Table 1 gives calculated values of density, band gap and formation energy for 16 crystals of four elements. The calculations used HSE06 and were run in the unnamed code. The mean atomic mass is included for reference. It is obtained from the formula rather than computed.

| crystal | structure | density (g/cm³) | band gap (eV) | formation energy (eV/atom) | mean atomic mass (u) |
|---|---|---|---|---|---|
| CoCuAuSn | Pmmm | 12.29 | 0.00 | 0.22 | 110 |
| CrWPO | P4/nmm | 7.16 | 0.00 | -0.92 | 71 |
| AlGa3Bi3N | Pmm2 | 7.24 | 0.00 | 0.12 | 110 |
| Ti2NbMoN2 | Imm2 | 6.96 | 0.00 | -0.97 | 52 |
| TiNbSi2Ge2 | F222 | 6.32 | 0.00 | -0.50 | 57 |
| In2AgBiSe2 | I-4m2 | 6.19 | 0.00 | -0.33 | 117 |
| Al2Ga4Sb3P3 | P3m1 | 4.44 | 0.24 | -0.30 | 66 |
| In2Ag2TeSe3 | C2 | 5.66 | 0.94 | -0.51 | 101 |
| Ag2GeTeS2 | Imm2 | 5.20 | 1.00 | -0.26 | 80 |
| FeAg2GeSe4 | Pmn2_1 | 5.42 | 1.13 | -0.40 | 83 |
| ZnGaCuSe3 | Cm | 5.35 | 1.17 | -0.70 | 73 |
| Y3Sc2AlN6 | C2/m | 5.17 | 1.27 | -1.67 | 39 |
| MgBeGe2As4 | I-4 | 4.48 | 1.27 | -0.26 | 60 |
| SrCu4PbO4 | I-4m2 | 6.80 | 2.45 | -1.03 | 61 |
| K2Ge2Pb2O7 | P-3 | 5.31 | 4.22 | -1.62 | 58 |
| Ba2AlGa3O8 | P3 | 4.82 | 5.01 | -2.51 | 46 |

In most cases, a larger band gap goes with a lower density. The trend does not hold for SrCu4PbO4 relative to Al2Ga4Sb3P3. The band gap is larger for SrCu4PbO4 (2.45 eV) than for Al2Ga4Sb3P3 (0.24 eV). The density of SrCu4PbO4 (6.80 g/cm³) is nonetheless higher than that of Al2Ga4Sb3P3 (4.44 g/cm³).

CoCuAuSn shows the highest density in the table, with 12.29 g/cm³. Al2Ga4Sb3P3 lies at the other end, with 4.44 g/cm³. The 3 crystals that contain copper have a mean density of 8.15 g/cm³. The remaining crystals average 5.72 g/cm³.